For 14 point defects in crystals that contain cobalt, the maximum shift of a host atom and defect formation energy given below were computed with MACE 0.3.16 at the MACE-MPA-0 level.

```
crystal	crystal structure	defect	max. shift of a host atom (Å)	defect formation energy (eV)
Al6CoNi2Ru3	P-3m1	Al vacancy (next to 6 Al, 3 Co, 1 Ni and 4 Ru), cell of 35 atoms	0.11	3.4
FeCoB2	Pmn2_1	Co-on-B antisite (site 2 of 2), cell of 32 atoms	0.22	2.9
ZnCo2S4	spinel	Co vacancy, cell of 27 atoms	0.21	2.9
CoNiPtSi6	P3m1	Pt vacancy, cell of 35 atoms	0.39	2.6
CoSbS	P2_13	Sb vacancy, cell of 23 atoms	0.20	2.4
CoNiPtSi3	R3m	Si vacancy (next to 1 Co, 3 Ni, 3 Pt and 3 Si), cell of 23 atoms	0.21	2.0
LuYCo4	F-43m	Co vacancy, cell of 23 atoms	0.10	1.7
Co2CuS4	spinel	Cu vacancy, cell of 27 atoms	0.02	1.2
Al4Co3Ir	P4/mmm	Co-on-Ir antisite, cell of 32 atoms	0.05	0.7
FeCo	CsCl type	Co-on-Fe antisite, cell of 32 atoms	0.01	0.5
CoCu2SnS4	I-42m	Co-on-Cu antisite, cell of 32 atoms	0.07	0.4
Fe3CoNi8	Cmmm	Co-on-Fe antisite (next to 2 Co and 10 Ni), cell of 24 atoms	0.01	0.4
CoNi3Si8	Pm-3m	Co-on-Si antisite, cell of 24 atoms	0.12	0.3
Co2Ir	CdI2 type	Co-on-Ir antisite, cell of 27 atoms	0.04	-0.3
```

- Separating the 3 crystals that contain silicon from the rest gives mean maximum shift of a host atom values of 0.24 Å and 0.09 Å, respectively.
- The defect formation energy generally follows the maximum shift of a host atom, being higher in crystals whose maximum shift of a host atom is larger.
- This tendency is not without exceptions. Although the Co-on-Si antisite in CoNi3Si8 has the larger maximum shift of a host atom (0.12 Å against 0.02 Å for the Cu vacancy in Co2CuS4), its defect formation energy of 0.3 eV is lower than that of the Cu vacancy in Co2CuS4, 1.2 eV.

Only neutral defects are treated, and the energies are referenced to the pure elements as the source and sink of exchanged atoms.